Transverse speed of sound and longitudinal speed of sound across crystals that contain titanium

We run MACE-MPA-0+D3(BJ) calculations in MACE 0.3.16 on 13 crystals that contain titanium and collect their transverse speed of sound and longitudinal speed of sound in the table below. Unlike the other columns, the mean atomic mass follows from the formula rather than from the calculations.

```
crystal,structure,mean atomic mass (u),transverse speed of sound (km/s),longitudinal speed of sound (km/s)
Ti4Co4Sb3As,P-43m,72.3,3.33,6.348
Ba3Hf2TiO9,P-3m1,64.1,3.65,6.304
ZrTi3Ni4Ge4,P-43m,63.3,3.25,6.017
Hf2TiSnO8,P2,54.3,2.62,5.857
Ba2Ti3PbO9,P-3m1,51.3,3.93,6.882
Hf2TiVO8,Cm,48.6,2.62,5.625
BaTiO3,R3m,46.6,3.30,5.885
BaSr2Ti4PbO12,P4/mmm,45.2,4.15,7.244
TiNiSi,half-Heusler,44.9,3.75,6.970
ZrHfTiGeO8,I-4,43.2,3.48,6.991
BaSrTi2O6,Fm-3m,41.7,4.53,7.743
TiSiO4,F-43m,23.3,3.73,8.686
TiSi3O8,P2/m,21.7,6.61,11.092
```

TiSi3O8 has the highest longitudinal speed of sound in the table, 11.092 km/s, and Hf2TiVO8 has the lowest, 5.625 km/s. When the transverse speed of sound goes up, the longitudinal speed of sound mostly goes up with it. Ba2Ti3PbO9 breaks this: its transverse speed of sound is 3.93 km/s against 3.48 km/s for ZrHfTiGeO8, so it has the higher transverse speed of sound, yet its longitudinal speed of sound of 6.882 km/s is lower than the 6.991 km/s of ZrHfTiGeO8. Averaging the longitudinal speed of sound over the 3 crystals that contain silicon gives 8.916 km/s. Over the remaining crystals it gives 6.490 km/s.